For 8 hafnium-doped crystals that contain oxygen, the distance to the site's neighbours, change in volume per atom and substitution energy given below were computed with SevenNet 0.13.0 at the SevenNet-l3i5 level.

```
crystal    crystal structure                      defect  mean distance to neighbours (Å)  change in volume (%)  substitution energy (eV)
TiO2                  P3_121  Hf-doped, cell of 27 atoms                             1.95                 2.195                      −0.8
Zr3TiO8                I-42m  Hf-doped, cell of 24 atoms                             2.04                −0.209                      −0.6
LiTiO2              I4_1/amd  Hf-doped, cell of 32 atoms                             2.09                 2.906                      −0.4
TiGe2SnO6                R3m  Hf-doped, cell of 40 atoms                             2.09                 2.004                      −1.6
Ba2Zr7O16                R-3  Hf-doped, cell of 25 atoms                             2.11                −0.542                      −0.7
ZrO2                  P2_1/c  Hf-doped, cell of 24 atoms                             2.16                −0.548                      −0.6
LaYAl2O6                 R32  Hf-doped, cell of 40 atoms                             2.18                −2.078                       2.6
LaAlO3                  R-3c  Hf-doped, cell of 40 atoms                             2.62                −1.099                       2.7
```

- In general, the distance to the site's neighbours is larger where the substitution energy is higher, although the relation is not strict.
- One departure from the trend concerns Hf-doped Zr3TiO8 and Hf-doped TiGe2SnO6: the substitution energy of Hf-doped Zr3TiO8 is higher (−0.6 eV versus −1.6 eV), yet its distance to the site's neighbours (2.04 Å) is smaller than that of Hf-doped TiGe2SnO6 (2.09 Å).
- Crystals that contain titanium, 4 in number, show a mean substitution energy of −0.9 eV, whereas the others show a mean of 1.0 eV.
- The substitution energy ranges from −1.6 eV for Hf-doped TiGe2SnO6 to 2.7 eV for Hf-doped LaAlO3.